Tabulated are calculated minimum direct gap, electron affinity and ionisation energy (PBE0@PBE, GPAW) for 6 films with (001) faces. Before these calculations, each structure was relaxed with r2SCAN.

<table>
<tr><th>crystal</th><th>crystal structure</th><th>film</th><th>minimum direct gap (eV)</th><th>electron affinity (eV)</th><th>ionisation energy (eV)</th></tr>
<tr><td>Al2Si2O7(001)</td><td>C2/c</td><td>8.8 Å</td><td>7.25</td><td>1.204</td><td>8.4</td></tr>
<tr><td>MgO(001)</td><td>rock salt</td><td>8.4 Å</td><td>5.86</td><td>1.027</td><td>6.9</td></tr>
<tr><td>HfO2(001)</td><td>rutile</td><td>8.0 Å</td><td>5.57</td><td>1.303</td><td>6.8</td></tr>
<tr><td>LaLuO3(001)</td><td>P2_1/m</td><td>13.3 Å</td><td>4.96</td><td>0.751</td><td>5.7</td></tr>
<tr><td>C(001)</td><td>Ia-3</td><td>4.5 Å, H-capped</td><td>4.41</td><td>0.571</td><td>5.0</td></tr>
<tr><td>MgGeO2(001)</td><td>Pnma</td><td>10.1 Å</td><td>3.49</td><td>3.014</td><td>6.3</td></tr>
</table>

The minimum direct gap ranges from 3.49 eV for MgGeO2(001) to 7.25 eV for Al2Si2O7(001). Crystals with a higher ionisation energy mostly have a larger minimum direct gap as well. Compared with LaLuO3(001), MgGeO2(001) has a higher ionisation energy, 6.3 eV against 5.7 eV, but a smaller minimum direct gap, 3.49 eV against 4.96 eV.